Table of Fermi velocities for crystals that contain copper

For 16 crystals that contain copper we calculated the Fermi velocities with LDA in GPAW, and the results are gathered in the table below. The crystal structures used here had been relaxed beforehand with PBE. Note on the columns: the mean atomic mass follows from the formula alone and does not depend on the calculations.

| crystal | structure | mean atomic mass (u) | mean Fermi velocity (×10⁵ m/s) |
|---|---|---|---|
| AlCuPt2 | P4/mmm | 120.17 | 5.916 |
| NiCuSb2 | P-3m1 | 91.44 | 7.024 |
| TiCoCuPt | P4mm | 91.36 | 2.190 |
| Zn2CuAg | P4/mmm | 75.54 | 11.970 |
| Ni2CuSn | Heusler | 74.91 | 6.124 |
| GaCuSe2 | P3m1 | 72.80 | 2.476 |
| Co2CuRu | P-6m2 | 70.62 | 3.173 |
| NiCuSe2 | P3m1 | 70.05 | 3.685 |
| TiCoCuRu | P4mm | 67.85 | 2.111 |
| NiCu3 | Pmmm | 62.33 | 5.013 |
| CoCu | P3m1 | 61.24 | 4.166 |
| NiCu | I4_1/amd | 61.12 | 2.010 |
| NiCu | R-3m | 61.12 | 3.347 |
| TiCu | CsCl type | 55.71 | 2.052 |
| Al2CuRh | P4/mmm | 55.10 | 7.234 |
| AlCu | R-3m | 45.26 | 9.562 |

The highest Fermi velocity in the table belongs to Zn2CuAg (11.970 ×10⁵ m/s), and the lowest to NiCu (I4_1/amd) (2.010 ×10⁵ m/s). The Fermi velocity does not follow the mean atomic mass in any recognisable pattern across this set. TiCu and Al2CuRh have nearly the same mean atomic mass, 55.71 u and 55.10 u, yet their Fermi velocity differs clearly, at 2.052 ×10⁵ m/s and 7.234 ×10⁵ m/s.